### Density, formation energy and lattice parameter a of crystals of space group Pmm2 that contain nitrogen

Using MACE 0.3.16 at the MACE-MPA-0+D3(BJ) level, we calculated the density, formation energy and lattice parameter a of 9 crystals of space group Pmm2 that contain nitrogen. The values are listed below. Note the mean atomic mass column: it comes straight from the formula rather than from the calculations.

| crystal | mean atomic mass (u) | density (g/cm³) | formation energy (eV/atom) | a (Å) |
|---|---|---|---|---|
| ZrTiI2N2 | 70 | 5.2 | −1.46 | 3.5778 |
| Ti2BrN2Cl | 40 | 3.8 | −1.64 | 3.2939 |
| Al2GaInN4 | 37 | 5.2 | −0.91 | 3.2005 |
| Sc2AlInN4 | 36 | 5.5 | −1.29 | 3.1393 |
| AlGa2BN4 | 29 | 4.1 | −0.38 | 2.9849 |
| AlB3P2N2 | 19 | 2.3 | −0.19 | 2.9843 |
| InB3PN3 | 28 | 3.7 | −0.13 | 2.7735 |
| AlB3AsN3 | 22 | 3.1 | −0.45 | 2.7298 |
| GaBN2 | 27 | 3.7 | −0.53 | 2.7279 |

There is a general tendency for the mean atomic mass to rise with the lattice parameter a: a larger lattice parameter a mostly goes with a higher mean atomic mass. The trend does not hold everywhere. Compare AlB3P2N2 and GaBN2, with a lattice parameter a of 2.9843 Å and 2.7279 Å respectively. Although AlB3P2N2 has the larger lattice parameter a, its mean atomic mass of 19 u is lower than the 27 u found for GaBN2. Of the crystals in the table, ZrTiI2N2 has the largest lattice parameter a (3.5778 Å) and GaBN2 the smallest lattice parameter a (2.7279 Å).